Table of surface energy and mean nearest-neighbour distance for films with (0001) faces

The surface energy and mean nearest-neighbour distance given here for 12 films with (0001) faces come from PET-OMat-S calculations in UPET 0.3.1.

```
crystal      crystal structure    film  surface energy (J/m²)  mean nearest-neighbour distance (Å)
Rb3As(0001)           P6_3/mmc  21.8 Å                   0.14                                3.604
Mg3Sn(0001)           P6_3/mmc   7.8 Å                   0.49                                3.147
Sc3Cd(0001)           P6_3/mmc   7.8 Å                   1.10                                3.107
LiMg2(0001)           P6_3/mmc   7.6 Å                   0.63                                3.066
Au(0001)                   hcp   7.2 Å                   0.63                                2.916
TaGe2(0001)             P6_222   6.7 Å                   1.51                                2.688
Rh(0001)                   hcp  17.5 Å                   2.03                                2.682
WSi2(0001)              P6_222   6.6 Å                   1.75                                2.556
Cu(0001)                   hcp  10.5 Å                   1.40                                2.551
WMo3(0001)                R-3m   5.5 Å                   3.03                                2.523
MoSi2(0001)             P6_222  11.0 Å                   1.67                                2.517
VSi2(0001)              P6_422  12.6 Å                   1.98                                2.473
```

The mean nearest-neighbour distance is largest for Rb3As(0001) and smallest for VSi2(0001), at 3.604 Å and 2.473 Å. Mean nearest-neighbour distance and surface energy tend to run opposite ways: a larger mean nearest-neighbour distance mostly means a lower surface energy. Against this, Rh(0001) has a larger mean nearest-neighbour distance than MoSi2(0001) (2.682 Å against 2.517 Å) but a higher surface energy (2.03 J/m² against 1.67 J/m²). Likewise, the mean nearest-neighbour distance of WMo3(0001) is larger than that of VSi2(0001) (2.523 Å against 2.473 Å), while its surface energy is higher (3.03 J/m² against 1.98 J/m²). For WMo3(0001) the mean nearest-neighbour distance is 2.523 Å and the surface energy is 3.03 J/m². For MoSi2(0001) they are 2.517 Å and 1.67 J/m², so only the surface energy differs clearly.